This section collects lattice parameter c and band gap for 6 crystals of space group P4_2/nmc. The values are results of r2SCAN+rVV10 calculations carried out with VASP.

\begin{tabular}{lrr}
\hline
crystal & c (Å) & band gap (eV) \\
\hline
HfO2 & 5.1492 & 5.2 \\
SnO2 & 5.3505 & 1.7 \\
HfSe2 & 6.7192 & 0.4 \\
HfS2 & 6.3888 & 1.0 \\
TiO2 & 5.1360 & 2.8 \\
ZrO2 & 5.2000 & 4.6 \\
\hline
\end{tabular}

At the upper end of the lattice parameter c column stands HfSe2 with 6.7192 Å. At the lower end stands TiO2 with 5.1360 Å. There is a general tendency for the band gap to be smaller in crystals whose lattice parameter c is larger. Not every pair follows the rule. For HfO2 the lattice parameter c is 5.1492 Å and for TiO2 it is 5.1360 Å, yet the band gap of HfO2 (5.2 eV) is larger than that of TiO2 (2.8 eV).